# Mean nearest-neighbour distance, Young's modulus and bulk modulus: results for crystals that contain germanium

We ran PBEsol calculations in the unnamed code for 14 crystals that contain germanium. The table shows the resulting mean nearest-neighbour distance, Young's modulus and bulk modulus.

```
crystal,structure,mean nearest-neighbour distance (Å),Young's modulus (GPa),bulk modulus (GPa)
Ge2Sn,P3m1,2.5514,81.5,56.0
Sc2FeGe2Sn4,I4/mmm,2.6404,82.3,82.2
Ag2GeO3,Pmmn,1.9110,72.6,102.8
Cd2SiGeN4,I-4,1.8926,208.7,173.7
Fe3Ge2,P-6m2,2.3449,201.2,165.7
TaWGe,I4mm,2.7422,216.9,223.3
MgGeSe3,R-3,2.5649,57.5,61.3
ZnBeGe2N4,I-4,1.8372,292.4,190.5
Ge2SnC3,Cc,2.0033,298.5,165.7
SiGe4,R-3m,2.4200,127.2,73.2
ZnCu2GeSe4,I-42m,2.3862,75.4,69.8
Si3Ge3N8,R-3m,1.8367,499.7,272.6
GePbC2,P3m1,2.0664,215.6,130.3
ZrTiGe,Cmcm,2.6558,171.0,131.8
```

A higher bulk modulus tends to go with a higher Young's modulus. Ag2GeO3 and Ge2Sn break the trend. With 102.8 GPa, the bulk modulus of Ag2GeO3 is higher than the 56.0 GPa of Ge2Sn. The Young's modulus of Ag2GeO3 is lower, though: 72.6 GPa against 81.5 GPa. The same holds for Fe3Ge2 and GePbC2. Fe3Ge2 has a higher bulk modulus than GePbC2 (165.7 GPa and 130.3 GPa). Its Young's modulus, however, is lower (201.2 GPa and 215.6 GPa). Across the table, the Young's modulus ranges from 57.5 GPa for MgGeSe3 to 499.7 GPa for Si3Ge3N8. The 3 crystals that contain nitrogen have a mean Young's modulus of 333.6 GPa. For the others, the mean is 145.4 GPa.